### Films that contain sulfur and their mean nearest-neighbour distance, surface energy, band gap and ionisation energy

This table covers 9 films that contain sulfur. Their mean nearest-neighbour distance, surface energy, band gap and ionisation energy were calculated with PBEsol using VASP.

```
crystal	crystal structure	film	mean nearest-neighbour distance (Å)	surface energy (J/m²)	band gap (eV)	ionisation energy (eV)
Ba2S3(110)	I4_1md	8.3 Å	2.630	0.44	2.10	4.5
Lu2S3(0001)	R-3c	12.0 Å	2.597	0.29	2.14	7.1
InS(001)	Pnnm	7.9 Å	2.531	0.37	1.23	5.6
MgZn2CdS4(11-20)	R3m	7.8 Å	2.317	0.45	2.37	6.1
Zn2CdSeS2(11-20)	P3m1	3.9 Å	2.305	0.29	2.42	6.0
CuAsS(100)	Pnma	11.3 Å	2.239	0.47	0.15	4.4
MgS2(11-20)	R-3m	9.8 Å	2.229	0.66	1.06	5.0
In2CS(11-20)	R3m	3.8 Å	2.207	0.73	1.06	5.2
Zn2SO(010)	Cm	10.4 Å	2.020	0.53	1.94	6.2
```

Crystals with a larger mean nearest-neighbour distance tend to have a lower surface energy. Compared with Zn2CdSeS2(11-20), Ba2S3(110) has a larger mean nearest-neighbour distance, 2.630 Å against 2.305 Å. Even so, its surface energy of 0.44 J/m² is higher than that of Zn2CdSeS2(11-20), 0.29 J/m². CuAsS(100) and MgS2(11-20) have nearly the same mean nearest-neighbour distance, 2.239 Å and 2.229 Å, but clearly different surface energies, 0.47 J/m² and 0.66 J/m².